**Crystals of space group R-3m and their calculated volume per atom, elastic constant C11 and shear modulus**

For this numerical experiment the volume per atom, elastic constant C11 and shear modulus of 14 crystals of space group R-3m were calculated with PET-OMAD-S, using UPET, and the results are collected in the following table.

```
crystal     volume per atom (Å³)  C11 (GPa)  shear modulus (GPa)
TiMoN2                      9.56        441               117.71
Ti3Nb2N5                    9.78        469               149.13
SnN3                       10.73        161                39.22
GaIn3Cd2O8                 13.27        210                39.07
AgHF2                      13.81         50                 3.82
AuPt                       15.91        321                38.55
Al3Ag                      16.18        129                35.90
YScAl2P4                   17.97        168                50.90
RbLaO2                     19.21        180                60.03
YSc3As4                    20.79        147                51.56
ZrHf                       21.88        136                19.68
NaLaS2                     25.00         98                20.09
TlBiS2                     26.05         78                21.75
Ca2PI                      28.53         71                21.12
```

Of all the crystals listed, Ti3Nb2N5 shows the highest elastic constant C11 (469 GPa) and AgHF2 the lowest (50 GPa). A general tendency emerges from the data, in that a higher elastic constant C11 is usually found in crystals with a higher shear modulus.

An exception to the trend appears when YSc3As4 is compared with AuPt. The shear modulus of YSc3As4, 51.56 GPa, is higher than that of AuPt, 38.55 GPa, and still its elastic constant C11 is lower, 147 GPa against 321 GPa. Averaged over the 3 crystals that contain nitrogen, the elastic constant C11 comes to 357 GPa, compared with 144 GPa for the others.